## Crystals with the rock-salt structure that contain selenium: calculated elastic constant C12, mean nearest-neighbour distance and elastic constant C11

This table covers 6 crystals with the rock-salt structure that contain selenium. The columns give elastic constant C12, mean nearest-neighbour distance and elastic constant C11, calculated with PBEsol using Quantum ESPRESSO.

| crystal | C12 (GPa) | mean nearest-neighbour distance (Å) | C11 (GPa) |
|---|---|---|---|
| VSe | 28.4 | 2.60 | 186.50 |
| MgSe | 34.0 | 2.72 | 127.22 |
| CdSe | 45.3 | 2.82 | 124.51 |
| InSe | 47.0 | 2.90 | 86.10 |
| ZnSe | 54.7 | 2.63 | 142.85 |
| NiSe | 90.2 | 2.45 | 180.37 |

Where the mean nearest-neighbour distance is larger, the elastic constant C11 is usually lower. The tendency does not hold for VSe and NiSe. VSe has a larger mean nearest-neighbour distance (2.60 Å vs. 2.45 Å). Its elastic constant C11 is nonetheless higher (186.50 GPa vs. 180.37 GPa).